A look at bulk modulus and transverse speed of sound in crystals of space group Pm

The table below lists the bulk modulus and transverse speed of sound of 13 crystals of space group Pm, all calculated with MACE-MPA-0 in MACE.

| crystal | bulk modulus (GPa) | transverse speed of sound (km/s) |
|---|---|---|
| MnFe3B4 | 220.62 | 4.79 |
| ZrHfTi2Si4 | 155.18 | 3.94 |
| TaNb2SbO10 | 161.20 | 3.40 |
| Nb3Pd4WSi4 | 217.87 | 2.91 |
| Ni3PtSi2Ge2 | 144.73 | 2.71 |
| Y2GaInN4 | 100.14 | 2.66 |
| Ni2Pt2Si3Ge | 159.88 | 2.61 |
| Co2NiIrGe4 | 144.34 | 2.55 |
| MnZn2CdO4 | 113.89 | 2.32 |
| Hf5GeN8 | 96.95 | 2.26 |
| CoNi2Cu3Sn2 | 137.50 | 2.18 |
| Pd5Pt3Ge8 | 123.36 | 1.99 |
| GaIn2Sb3 | 43.48 | 1.91 |

Of all the crystals here, MnFe3B4 has the highest bulk modulus (220.62 GPa) and GaIn2Sb3 the lowest (43.48 GPa). Look down the table and a trend appears: crystals whose transverse speed of sound is higher usually have a bulk modulus that is higher.

Not every crystal fits. Y2GaInN4 has a transverse speed of sound of 2.66 km/s and CoNi2Cu3Sn2 one of 2.18 km/s, so the transverse speed of sound of Y2GaInN4 is higher. Yet the bulk modulus of Y2GaInN4 is lower: 100.14 GPa against 137.50 GPa. The 4 crystals that contain silicon have a mean bulk modulus of 169.41 GPa, compared with 126.83 GPa for the rest.